# Calculated effective hole mass, minimum direct gap and effective electron mass of crystals that contain aluminium

Calculated values of effective hole mass, minimum direct gap and effective electron mass for 9 crystals that contain aluminium follow. Method: r2SCAN. Program: VASP.

| crystal | hole mass (mₑ) | minimum direct gap (eV) | electron mass (mₑ) |
|---|---|---|---|
| AlGa3In4N8 (P3m1) | 0.347 | 0.305 | 0.09 |
| Al3Ga2Sb4P (R3m) | 0.148 | 0.371 | 0.10 |
| Al3Ga2InSb6 (Pm) | 0.142 | 0.849 | 0.07 |
| AlIn2N3 (I-4m2) | 0.278 | 0.867 | 0.12 |
| AlAgTe2 (P-4m2) | 0.290 | 1.056 | 0.14 |
| AlCuSe2 (I-42d) | 0.489 | 1.519 | 0.15 |
| Al2AsP (R3m) | 0.308 | 2.620 | 0.32 |
| AlGaO3 (R-3c) | 0.856 | 3.743 | 0.34 |
| Al2O3 (R-3c) | 1.071 | 7.183 | 0.39 |

The minimum direct gap is largest for Al2O3 and smallest for AlGa3In4N8, at 7.183 eV and 0.305 eV. A larger effective electron mass tends to go with a larger minimum direct gap.

Against this, AlGa3In4N8 has a larger effective electron mass than Al3Ga2InSb6 (0.09 mₑ against 0.07 mₑ) but a smaller minimum direct gap (0.305 eV against 0.849 eV). Of the crystals, 3 contain indium. Their mean minimum direct gap is 0.674 eV, against 2.749 eV for the rest.